## Computed lattice parameters a of selected crystals with the spinel structure

The table lists the lattice parameters a of 6 crystals with the spinel structure, calculated with LDA+U in Quantum ESPRESSO. The mean atomic mass is taken from the formula, so it is not an output of the calculations.

| crystal | mean atomic mass (u) | a (Å) |
|---|---|---|
| Cr2CdS4 | 49.2 | 10.126 |
| MnCr2S4 | 41.0 | 10.037 |
| Zn2SiO4 | 31.8 | 8.067 |
| ZnAl2O4 | 26.2 | 8.025 |
| MgAl2O4 | 20.3 | 8.036 |
| Mg2SiO4 | 20.1 | 7.993 |

The largest lattice parameter a belongs to Cr2CdS4, at 10.126 Å, while Mg2SiO4 has the smallest, at 7.993 Å. Crystals with a higher mean atomic mass mostly have a larger lattice parameter a as well. An exception is ZnAl2O4, whose mean atomic mass of 26.2 u is higher than that of MgAl2O4 (20.3 u), while its lattice parameter a, 8.025 Å, is smaller than that of MgAl2O4, 8.036 Å.